The table lists the electron affinity, mean nearest-neighbour distance and band gap of 15 films that contain strontium, calculated with PBE in VASP 6.6.1.

| crystal | crystal structure | film | electron affinity (eV) | mean nearest-neighbour distance (Å) | band gap (eV) |
|---|---|---|---|---|---|
| SrCdPbP2(0001) | – | 15 Å, Pb at the surface | 3.10 | 2.8409 | 0.4 |
| SrZn2As2(11-20) | P-3m1 | 6.4 Å | 3.36 | 2.6220 | 0.5 |
| SrCdGeTe4(100) | – | 13 Å, Te at the surface | 4.78 | 2.7828 | 0.6 |
| SrCd2Sb2(11-20) | P-3m1 | 9.6 Å | 3.35 | 2.9740 | 0.6 |
| SrMg2Bi2(11-20) | P-3m1 | 9.7 Å | 3.37 | 3.0139 | 0.7 |
| Sr2SO(11-20) | R-3m | 5.9 Å | 2.36 | 2.5909 | 1.5 |
| SrO(001) | rock salt | 10.4 Å | 1.19 | 2.5183 | 2.4 |
| SrS(001) | rock salt | 12.1 Å | 2.02 | 2.9918 | 2.5 |
| Sr2ZrTiO6(100) | I4/m | 11.4 Å | 3.07 | 2.0612 | 3.0 |
| SrZrO3(001) | Pnma | 5.8 Å | 1.99 | 2.0988 | 3.3 |
| Sr2HfTiO6(100) | I4/m | 5.7 Å | 1.84 | 2.0264 | 3.5 |
| SrCO3(110) | Pnma | 5.6 Å | 2.30 | 1.5152 | 3.5 |
| Sr2ZrHfO6(100) | I4/m | 5.8 Å | 1.72 | 2.0984 | 3.6 |
| BaSrZrHfO6(100) | I-4 | 11.7 Å | 2.11 | 2.1459 | 3.6 |
| BaSrCl2F2(110) | Imma | 6.5 Å | 1.50 | 2.6340 | 5.0 |

The largest band gap is found for BaSrCl2F2(110) and the smallest for SrCdPbP2(0001), with 5.0 eV and 0.4 eV. As a rule, the electron affinity is smaller where the band gap is larger, with some exceptions. Compared with SrO(001), BaSrZrHfO6(100) has the larger band gap (3.6 eV against 2.4 eV) and still the larger electron affinity (2.11 eV against 1.19 eV).